# The defect formation energy and density of states near the Fermi level of boron interstitials in crystals that contain ruthenium from calculation

For 6 boron interstitials in crystals that contain ruthenium, the defect formation energy and density of states near the Fermi level were computed with the unnamed code using r2SCAN. The values are collected in the table below.

```
crystal,crystal structure,defect,defect formation energy (eV),DOS within 0.4 eV of the Fermi level (states/eV per atom)
NiRu,R-3m,"B interstitial, cell of 33 atoms",-0.30,1.246
V15Ru,Pm-3m,"B interstitial, cell of 33 atoms",0.49,1.228
Ru,fcc,"B interstitial, cell of 37 atoms",-0.29,0.985
ThRu2B2,Fddd,"B interstitial, cell of 31 atoms",1.57,0.370
RuB2,Pmmn,"B interstitial, cell of 25 atoms",3.13,0.257
Al3Rh2Ru,P4/mmm,"B interstitial, cell of 25 atoms",2.26,0.235
```

No crystal in the table exceeds the B interstitial in RuB2 in defect formation energy (3.13 eV), and none falls below the B interstitial in NiRu (−0.30 eV). Broadly speaking, density of states near the Fermi level and defect formation energy move in opposite directions: the crystals whose density of states near the Fermi level is higher mostly show a lower defect formation energy. The tendency is not without exceptions. Thus the B interstitial in V15Ru has a higher density of states near the Fermi level than the B interstitial in Ru (1.228 states/eV per atom against 0.985 states/eV per atom), yet its defect formation energy is higher: 0.49 eV compared with −0.29 eV.

Here the defects carry no charge, and the energies assume that atoms are exchanged with the pure elements.